# Calculated volume per atom and lattice parameter b, crystals of space group P2_1/m

We calculate volume per atom and lattice parameter b for 7 crystals of space group P2_1/m with optB86b-vdW, running VASP, and list the results below. The mean atomic mass follows from the formula of each crystal and is no output of the calculations.

| crystal | volume per atom (Å³) | b (Å) | mean atomic mass (u) |
|---|---|---|---|
| TaVS5 | 26.04 | 4.3866 | 56.03 |
| CdBiClO2 | 19.05 | 4.1998 | 77.77 |
| ZrHfSi2 | 17.28 | 3.7844 | 81.47 |
| TaVO5 | 13.00 | 3.7294 | 44.56 |
| Pt2SiGe | 16.03 | 3.6689 | 122.72 |
| Pd2SiGe | 15.65 | 3.5105 | 78.39 |
| Ni2SiGe | 12.87 | 3.3962 | 54.53 |

The lattice parameter b spans from 3.3962 Å for Ni2SiGe to 4.3866 Å for TaVS5. The table shows the volume per atom mostly following the lattice parameter b: larger lattice parameter b, larger volume per atom. Not every pair follows the pattern. For TaVO5 and Pt2SiGe, the lattice parameters b are 3.7294 Å and 3.6689 Å, so TaVO5 has the larger lattice parameter b, yet the volumes per atom are 13.00 Å³ and 16.03 Å³, and the volume per atom of TaVO5 is the smaller one. The lattice parameter b climbs steadily down the group: Ni2SiGe 3.3962 Å, Pd2SiGe 3.5105 Å, Pt2SiGe 3.6689 Å. Only one element differs between neighbours. Mean lattice parameter b: 3.5900 Å for the 4 crystals that contain silicon, 4.1053 Å for all others.